### Computed mean nearest-neighbour distance and lattice parameter c of selected crystals of space group P6/mmm that contain rhodium

Listed here are the mean nearest-neighbour distance and lattice parameter c of 9 crystals of space group P6/mmm that contain rhodium, as obtained from PBEsol calculations run in VASP.

```json
[
  {"crystal": "LuRh3B2", "mean nearest-neighbour distance (Å)": 2.3315, "c (Å)": 3.10},
  {"crystal": "LaRh3B2", "mean nearest-neighbour distance (Å)": 2.3677, "c (Å)": 3.13},
  {"crystal": "YNi3Rh2", "mean nearest-neighbour distance (Å)": 2.5390, "c (Å)": 4.11},
  {"crystal": "LaGa2Rh3", "mean nearest-neighbour distance (Å)": 2.6175, "c (Å)": 3.82},
  {"crystal": "YRh5", "mean nearest-neighbour distance (Å)": 2.6492, "c (Å)": 4.27},
  {"crystal": "GdRh5", "mean nearest-neighbour distance (Å)": 2.6557, "c (Å)": 4.27},
  {"crystal": "LaRh5", "mean nearest-neighbour distance (Å)": 2.6825, "c (Å)": 4.29},
  {"crystal": "RhSn", "mean nearest-neighbour distance (Å)": 2.6973, "c (Å)": 4.30},
  {"crystal": "RhPb", "mean nearest-neighbour distance (Å)": 2.7706, "c (Å)": 4.44}
]
```

No crystal in the table exceeds the mean nearest-neighbour distance of RhPb, which is 2.7706 Å, and none falls below that of LuRh3B2, which is 2.3315 Å. In most cases, the crystals with a larger mean nearest-neighbour distance are also those with a larger lattice parameter c. Compare LaGa2Rh3 with YNi3Rh2. The mean nearest-neighbour distance of LaGa2Rh3 is larger (2.6175 Å against 2.5390 Å), while its lattice parameter c is smaller (3.82 Å against 4.11 Å), contrary to the tendency.